For 10 point defects in crystals that contain molybdenum I calculated the distance to the site's neighbours and change in volume per atom with PET-OMat-S, using UPET 0.3.1. The results are in the table.

| crystal | crystal structure | defect | mean distance to neighbours (Å) | change in volume (%) |
|---|---|---|---|---|
| CoMoSi | half-Heusler | Pb-doped, cell of 24 atoms | 2.5749 | 3.5 |
| Ti2NbAl12Mo | Pmmm | Ge-doped, cell of 32 atoms | 2.8061 | 0.1 |
| TiMoCS | P-6m2 | 25% P | 2.5501 | -0.3 |
| Mo3Se4 | R-3 | Te-doped, cell of 28 atoms | 2.7447 | 0.6 |
| Ta2W3Mo2 | Fmm2 | 16.7% Nb | 2.7851 | 0.8 |
| Sr2NiMoO6 | I4/m | Fe-doped, cell of 40 atoms | 2.0469 | 0.1 |
| TiMoN2 | P-3m1 | Sn-doped, cell of 36 atoms | 2.2105 | 1.8 |
| Mo3B2 | P4/mbm | C-doped, cell of 30 atoms | 2.0844 | -0.4 |
| MoP2 | Cmc2_1 | Ag-doped, cell of 36 atoms | 2.6230 | 1.7 |
| W2MoN3 | P3m1 | 6.25% Zr | 2.1538 | 0.9 |

In terms of change in volume per atom, Pb-doped CoMoSi was at the top with 3.5 % and C-doped Mo3B2 at the bottom with -0.4 %. In this table the distance to the site's neighbours and the change in volume per atom showed no clear relation. With almost equal distance to the site's neighbours, 2.5749 Å for Pb-doped CoMoSi and 2.5501 Å for TiMoCS with 25% P, the two still differed clearly in change in volume per atom, 3.5 % against -0.3 %.